A look at the electron affinity, ionisation energy and band gap of films that contain magnesium

I ran TPSS calculations in VASP 6.6.1 for 10 films that contain magnesium, and the table collects the resulting electron affinity, ionisation energy and band gap. All structures were first relaxed with PBEsol, and the calculations start from those.

```
crystal            crystal structure                     film  electron affinity (eV)  ionisation energy (eV)  band gap (eV)
MgSiN2(100)                   Pna2_1                   13.2 Å                     2.4                   4.753            2.4
MgO(110)                           –   7 Å, Mg at the surface                     2.4                   4.542            2.1
MgZn3SeS3(010)                    Cm                    5.8 Å                     3.1                   6.116            3.0
SrMg2Bi2(11-20)                P-3m1                    9.6 Å                     3.1                   4.003            0.9
MgZn3Se2S2(11-20)               P3m1                    9.8 Å                     3.3                   5.869            2.5
MgCd2S3(11-20)                  P3m1                    4.1 Å                     3.5                   6.220            2.8
Mg2ZnO3(10-10)                 P-3m1                   10.4 Å                     3.7                   3.870            0.2
Mg3ZnO4(110)                       –  12 Å, Zn at the surface                     4.2                   5.667            1.5
Mg3Zn2O5(110)                      –   7 Å, Zn at the surface                     4.5                   5.620            1.1
Mg2SiSnN4(100)                   I-4                   11.8 Å                     5.0                   5.181            0.2
```

Of all the crystals in the table, MgCd2S3(11-20) has the highest ionisation energy, 6.220 eV. The lowest ionisation energy, 3.870 eV, belongs to Mg2ZnO3(10-10). The band gap and the ionisation energy largely move in step: the larger the one, the higher the other, as a rule. The tendency does not hold for MgSiN2(100) compared with Mg3ZnO4(110). Although the band gap of MgSiN2(100) is larger (2.4 eV against 1.5 eV), its ionisation energy, 4.753 eV, is lower than the 5.667 eV of Mg3ZnO4(110).